The following data cover 10 crystals that contain chlorine. For each crystal they give the band gap and formation energy, calculated with PBEsol in Quantum ESPRESSO.

```
crystal             band gap (eV)  formation energy (eV/atom)
La10Sn6ICl (P-31m)            0.0                     -1.0119
Li2BrCl (Pmc2_1)              5.2                     -1.7674
K5BrCl4 (R-3m)                4.6                     -1.9755
AlGaAu6Cl12 (R-3m)            0.0                     -0.2134
Au5Cl4F (I4/mmm)              1.0                      0.0772
YCl3 (P6_3/m)                 4.0                     -2.3713
CsBaI2Cl (Pmmm)               3.5                     -1.9780
La2C2BrN4Cl (P-1)             3.3                     -1.2852
CsCdCl3 (R-3m)                2.9                     -1.5487
CsRb3Cl4 (Im-3m)              4.9                     -1.9671
```

A mean band gap of 4.4 eV is found for the 3 crystals that contain bromine. The other crystals give a mean of 2.3 eV. The data show a tendency for the band gap and the formation energy to move in opposite directions. A crystal with a larger band gap mostly has a lower formation energy. One exception concerns Li2BrCl and YCl3. Of the two, Li2BrCl has the larger band gap, at 5.2 eV compared with 4.0 eV. Its formation energy of -1.7674 eV/atom is nevertheless higher than the -2.3713 eV/atom found for YCl3.